Table of change in volume per atom and distance to the site's neighbours for point defects in crystals that contain caesium

The table below lists change in volume per atom and distance to the site's neighbours for 8 point defects in crystals that contain caesium, calculated with PET-OMat-S in UPET 0.3.1.

| crystal | crystal structure | defect | change in volume (%) | mean distance to neighbours (Å) |
|---|---|---|---|---|
| Cs2SnI3Br3 | Fmm2 | 8.33% S | 0.65 | 2.470 |
| CsKPtBr3Cl3 | R3m | Na-doped, cell of 36 atoms | 0.21 | 3.821 |
| CsBr | I4/mmm | Se-doped, −1.5% biaxial strain in the (001) plane, cell of 32 atoms | 0.23 | 3.588 |
| CsLaS2 | R-3m | Hf-doped, cell of 28 atoms | −3.65 | 2.622 |
| CsK5Cl6 | C2/m | 5.56% Te | 2.79 | 3.385 |
| CsCo2As2 | I4/mmm | Ni-doped, cell of 25 atoms | 0.29 | 2.355 |
| CsCaCl3 | Cmmm | Bi-doped, −1.5% biaxial strain in the (110) plane, cell of 30 atoms | 2.26 | 2.838 |
| Cs2ZrI6 | Fm-3m | Ta-doped, cell of 36 atoms | −1.02 | 2.800 |

In this table, change in volume per atom and distance to the site's neighbours show no clear relation.